**Minimum optical phonon frequency, density, elastic constant C11 and elastic constant C13 for a set of crystals of four elements**

We calculated the minimum optical phonon frequency, density, elastic constant C11 and elastic constant C13 of 12 crystals of four elements. The method was PET-MAD-S 1.6+D3(BJ), and the program was UPET. The results fill the table below.

| crystal | structure | min. optical phonon at Γ (cm⁻¹) | density (g/cm³) | C11 (GPa) | C13 (GPa) |
|---|---|---|---|---|---|
| BaHgCl2F2 | R-3m | -101 | 4.87 | 17.8 | 15 |
| ZnHgBiI | P3m1 | 18 | 7.15 | 45.0 | 17 |
| Ga2In2SeS3 | P3m1 | 22 | 4.60 | 91.0 | 12 |
| Zn2CdHgS4 | R3m | 22 | 5.36 | 94.7 | 47 |
| AlGa3TlAs5 | R3m | 29 | 5.66 | 113.2 | 33 |
| AlBiTeSe2 | R3m | 35 | 6.46 | 47.9 | 17 |
| AlGaInP3 | P3m1 | 58 | 3.87 | 137.1 | 39 |
| NaGaTeS | R3m | 59 | 3.62 | 49.3 | 17 |
| GaCu2BSe4 | I-4 | 67 | 5.72 | 109.1 | 61 |
| Al2Ga3InP6 | R3 | 74 | 3.73 | 145.3 | 37 |
| Sc3Ga3WO12 | R3 | 103 | 5.85 | 235.4 | 127 |
| AlBPN | P3m1 | 197 | 3.03 | 364.9 | 55 |

At the top for elastic constant C11 stands AlBPN, with 364.9 GPa. At the bottom stands BaHgCl2F2, with 17.8 GPa. There is a clear trend. A higher minimum optical phonon frequency tends to come with a higher elastic constant C11. A few crystals may break it.

NaGaTeS and AlGa3TlAs5 go against the trend. The minimum optical phonon frequency is 59 cm⁻¹ for NaGaTeS and 29 cm⁻¹ for AlGa3TlAs5. But the elastic constant C11 is 49.3 GPa for NaGaTeS and 113.2 GPa for AlGa3TlAs5, so it is lower for NaGaTeS. Group the crystals by whether they contain phosphorus. The 3 that do have a mean elastic constant C11 of 215.8 GPa. The others have 89.3 GPa.

A minus sign in this table has a special meaning. It marks an imaginary phonon frequency. Such a frequency tells us the structure cannot stay stable as it is.